## A table of minimum direct gap and mean nearest-neighbour distance for sheets that contain selenium

Below are the minimum direct gap and mean nearest-neighbour distance of 10 sheets that contain selenium. Each value comes from a PBEsol calculation carried out in the unnamed plane-wave code.

```
crystal        minimum direct gap (eV)  mean nearest-neighbour distance (Å)
Al6TeSe3S2                        1.94                               2.4131
InBiSe3                           1.49                               2.7810
Sc2Sb2Te2SeS3                     1.47                               2.6643
Al4TeSe2S                         1.41                               2.4294
Sc2As2Te2SeS3                     1.28                               2.5016
Sc2P2Te2SeS3                      1.18                               2.3748
ScSb3Te5Se                        1.11                               2.8737
Sb2As2Te2SeS3                     1.05                               2.5509
In2SbAsTe3Se3                     0.71                               2.7206
SiSnSe3S                          0.49                               2.4465
```

Among these crystals, SiSnSe3S has the smallest minimum direct gap, 0.49 eV, and Al6TeSe3S2 the largest, 1.94 eV. In this table, the minimum direct gap and the mean nearest-neighbour distance show no clear relation to each other.